Calculations with PBEsol in VASP provided the density of states near the Fermi level and volume per atom of the 11 crystals that contain aluminium in the table.

| crystal | structure | DOS within 0.2 eV of the Fermi level (states/eV per atom) | volume per atom (Å³) |
|---|---|---|---|
| AlCo | P2_13 | 0.776 | 11.7 |
| MnCr3AlGa | P4mm | 0.689 | 11.9 |
| AlFeCo2 | P4/mmm | 0.416 | 11.1 |
| Al5Ag | P4/mmm | 0.374 | 16.2 |
| Al2CuAg | P4mm | 0.370 | 14.9 |
| ZnAl | CsCl type | 0.357 | 15.6 |
| Al3InAs4 | P2/m | 0.287 | 19.4 |
| AlAuSe2 | P3m1 | 0.261 | 24.7 |
| Al2In3SbN4 | Cm | 0.151 | 16.1 |
| Al2HgC2 | P-3m1 | 0.140 | 13.0 |
| Al2InAgTe4 | I-4 | 0.088 | 29.4 |

A larger volume per atom is mostly accompanied by a lower density of states near the Fermi level in this table. Al5Ag and Al2HgC2 do not follow this trend. Al5Ag has the larger volume per atom (16.2 Å³ against 13.0 Å³), but its density of states near the Fermi level is higher (0.374 states/eV per atom against 0.140 states/eV per atom).

The 3 crystals that contain indium have a mean density of states near the Fermi level of 0.175 states/eV per atom, compared with 0.423 states/eV per atom for the others. AlCo has the highest density of states near the Fermi level of all entries, 0.776 states/eV per atom, while Al2InAgTe4 has the lowest density of states near the Fermi level, 0.088 states/eV per atom.